The following table contains the ionisation energy and band gap of 7 films that contain tantalum. All values are calculated, using PBE in GPAW 26.7.0.

| crystal | crystal structure | film | ionisation energy (eV) | band gap (eV) |
|---|---|---|---|---|
| TiTaO4(010) | Cmmm | 3.4 Å | 5.5 | 0.3 |
| LiTaO3(11-20) | R3c | 10.4 Å | 6.6 | 3.3 |
| ScTaO4(001) | P2/c | 5.2 Å | 6.8 | 3.0 |
| Na2TaNbO6(11-20) | R-3 | 8.3 Å | 6.4 | 2.5 |
| Ta3N5(001) | Cmcm | 15.5 Å | 4.8 | 1.2 |
| TaNO(001) | C2/m | 12.9 Å | 6.0 | 1.7 |
| LaTi2TaO8(100) | I-4m2 | 7.1 Å | 6.8 | 3.1 |

In most cases, a crystal with a larger band gap also has a higher ionisation energy. The tendency does not hold for LiTaO3(11-20) and ScTaO4(001). Although the band gap of LiTaO3(11-20) is larger (3.3 eV, compared with 3.0 eV), its ionisation energy of 6.6 eV is lower than the 6.8 eV of ScTaO4(001).